**The substitution energy and density of states near the Fermi level of hafnium-doped crystals**

The values in the table are the substitution energy and density of states near the Fermi level of 10 hafnium-doped crystals, each calculated with PBEsol in VASP 6.6.1.

| crystal | crystal structure | defect | substitution energy (eV) | DOS within 0.4 eV of the Fermi level (states/eV per atom) |
|---|---|---|---|---|
| YIr2Si2 | P4/nmm | Hf-doped, cell of 30 atoms | 1.06 | 0.449 |
| TiNbSi4 | F222 | Hf-doped, cell of 36 atoms | 0.25 | 0.269 |
| Ti3SeS2 | Cm | Hf-doped, cell of 36 atoms | 0.15 | 0.322 |
| NbSi2 | P6_422 | Hf-doped, cell of 27 atoms | 0.15 | 0.303 |
| Zr2InN | P6_3/mmc | Hf-doped, cell of 32 atoms | 0.10 | 0.395 |
| Ti2CuAuSi4 | P-4m2 | Hf-doped, cell of 32 atoms | -0.03 | 0.434 |
| YOs2 | P6_3/mmc | Hf-doped, cell of 36 atoms | -0.14 | 0.925 |
| W | bcc | Hf-doped, cell of 32 atoms | -0.26 | 0.436 |
| TaNb2N3 | Amm2 | Hf-doped, cell of 30 atoms | -0.43 | 0.232 |
| NbC | rock salt | Hf-doped, cell of 32 atoms | -0.74 | 0.355 |

No crystal in the table exceeded the density of states near the Fermi level of Hf-doped YOs2, which came to 0.925 states/eV per atom, and none fell below the 0.232 states/eV per atom of Hf-doped TaNb2N3. Across these crystals, the substitution energy and the density of states near the Fermi level appeared to vary independently. All defects were treated as neutral. Their energies assumed that atoms were exchanged with the pure elements.